The maximum atomic spin moment and gap between filled and empty levels of point defects in crystals that contain lanthanum

For 6 point defects in crystals that contain lanthanum, the maximum atomic spin moment and gap between filled and empty levels were calculated with PBEsol using CP2K, and the results are given in the following table.

| crystal | crystal structure | defect | max. spin moment of an atom (μB) | gap between filled and empty levels (eV) |
|---|---|---|---|---|
| LaB2ClO4 | P-1 | Ge-doped, cell of 32 atoms | 0.595 | 0.71 |
| LaOF | P4/nmm | La interstitial, cell of 25 atoms | 0.627 | 0.00 |
| LaBN2 | P-1 | C-doped, cell of 24 atoms | 0.635 | 0.53 |
| La5LuO9 | Cm | 11.1% N | 0.760 | 0.00 |
| LaGaO3 | Imma | Ti-doped, cell of 30 atoms | 1.023 | 0.20 |
| LaAlO3 | R-3c | V-doped, cell of 40 atoms | 2.080 | 1.31 |

The gap between filled and empty levels and the maximum atomic spin moment did not appear to be related in any clear way for these crystals.